## Results for crystals that contain selenium: band gaps

Here the calculated band gaps are shown for 10 crystals that contain selenium. The values come from PBE calculations carried out in SIESTA. The calculations start from structures that were relaxed earlier with PBEsol. Unlike the other columns, the mean atomic mass needs no calculation, since it is fixed by the formula alone.

```
crystal      structure  mean atomic mass (u)  band gap (eV)
In4Se          P-42_1c                 107.7           0.00
FePdAs2Se2        P2_1                  78.3           0.24
PdSe            P4_2/m                  92.7           0.00
ScPb2PSe6        Fm-3m                  96.4           0.00
MgCd4Se5         I-4m2                  86.9           1.08
SnSe         rock salt                  98.8           0.00
Sc4Te3Se3           C2                  80.0           0.72
Sc3SbTe3Se3         Cm                  87.6           0.67
ZnPbSe2            R3m                 107.6           0.65
Na2Li2TeSe         R3m                  44.4           2.21
```

If only the 3 crystals that contain tellurium are considered, the mean band gap is 1.20 eV. The remaining crystals give a mean of 0.28 eV. Across most of the table, the crystals with a larger band gap are the ones with a lower mean atomic mass. PdSe and ZnPbSe2 are one counterexample. The band gap of ZnPbSe2 (0.65 eV) is larger than that of PdSe (0.00 eV), but the mean atomic mass of ZnPbSe2 (107.6 u) is higher than that of PdSe (92.7 u).

As is usual for PBE, the calculated band gaps are expected to be smaller than measured ones.